Here we have 17 crystals of space group Cmm2 that contain sulfur, and for each one the density, band gap and lattice parameter a were calculated with r2SCAN, using VASP.

```json
[
  {"crystal": "In8Te6SeS", "density (g/cm³)": 5.81, "band gap (eV)": 0.23, "a (Å)": 7.102},
  {"crystal": "NbAg3Te2S2", "density (g/cm³)": 5.09, "band gap (eV)": 1.27, "a (Å)": 8.469},
  {"crystal": "Mg3ZnSe2S2", "density (g/cm³)": 3.18, "band gap (eV)": 3.01, "a (Å)": 8.088},
  {"crystal": "CdHg3Te2S2", "density (g/cm³)": 7.03, "band gap (eV)": 0.00, "a (Å)": 8.859},
  {"crystal": "Ti2VWS8", "density (g/cm³)": 4.32, "band gap (eV)": 0.00, "a (Å)": 8.195},
  {"crystal": "Hf2TiNbS8", "density (g/cm³)": 4.90, "band gap (eV)": 0.00, "a (Å)": 8.454},
  {"crystal": "TiVW2S8", "density (g/cm³)": 5.38, "band gap (eV)": 0.00, "a (Å)": 8.173},
  {"crystal": "HfTiV2S8", "density (g/cm³)": 4.13, "band gap (eV)": 0.00, "a (Å)": 8.209},
  {"crystal": "Be3CdTe2S2", "density (g/cm³)": 4.52, "band gap (eV)": 1.60, "a (Å)": 7.764},
  {"crystal": "NiCu3Se2S2", "density (g/cm³)": 5.05, "band gap (eV)": 0.00, "a (Å)": 7.429},
  {"crystal": "NbCu3Se2S2", "density (g/cm³)": 4.85, "band gap (eV)": 1.63, "a (Å)": 7.761},
  {"crystal": "VCu3Se2S2", "density (g/cm³)": 4.68, "band gap (eV)": 1.04, "a (Å)": 7.618},
  {"crystal": "NbCu3S2O2", "density (g/cm³)": 4.16, "band gap (eV)": 1.56, "a (Å)": 7.294},
  {"crystal": "Cu3AsSe2S2", "density (g/cm³)": 5.14, "band gap (eV)": 0.00, "a (Å)": 7.598},
  {"crystal": "In5CuSe4S4", "density (g/cm³)": 4.83, "band gap (eV)": 0.45, "a (Å)": 7.998},
  {"crystal": "FeCu3Se2S2", "density (g/cm³)": 4.87, "band gap (eV)": 0.00, "a (Å)": 7.546},
  {"crystal": "TaCu3Se2S2", "density (g/cm³)": 5.67, "band gap (eV)": 1.89, "a (Å)": 7.772}
]
```

Knowing the lattice parameter a of a crystal here doesn't tell you much about its band gap, since the two aren't related in any obvious way. In VCu3Se2S2 7.618 Å, NbCu3Se2S2 7.761 Å, TaCu3Se2S2 7.772 Å, one element steps down its group while the rest stay put, and each step raises the lattice parameter a.